## Calculated degree of spin polarisation near the Fermi level, net spin moment per atom and mean nearest-neighbour distance for crystals of space group Amm2 that contain cobalt

Here are 11 crystals of space group Amm2 that contain cobalt. For each one we give the degree of spin polarisation near the Fermi level, net spin moment per atom and mean nearest-neighbour distance, calculated with PBEsol in VASP.

| crystal | degree of spin polarisation (%) | net moment per atom (μB) | mean nearest-neighbour distance (Å) |
|---|---|---|---|
| Al3CoNiPt | 15 | 0.110 | 2.49 |
| TiNbAl3Co | 9 | 0.118 | 2.65 |
| Fe5Co2NiPd2 | 63 | 1.853 | 2.43 |
| Co3Cu3Bi2 | 63 | 0.531 | 2.51 |
| Mn2Fe5Co | 36 | 1.871 | 2.40 |
| Co5Ru | 12 | 1.120 | 2.45 |
| TiAl3CoW | 21 | 0.063 | 2.65 |
| Fe3Co4Ni | 53 | 1.782 | 2.44 |
| FeCo | 61 | 2.136 | 2.40 |
| Fe3Co7 | 35 | 1.768 | 2.44 |
| Co4NiRu3 | 5 | 0.693 | 2.49 |

The mean nearest-neighbour distance and the net spin moment per atom mostly move in opposite directions here. Where the mean nearest-neighbour distance is larger, the net spin moment per atom is usually smaller. Co3Cu3Bi2 and Al3CoNiPt break the pattern. Co3Cu3Bi2 has the larger mean nearest-neighbour distance, at 2.51 Å against 2.49 Å. Its net spin moment per atom, 0.531 μB, is larger than the 0.110 μB of Al3CoNiPt.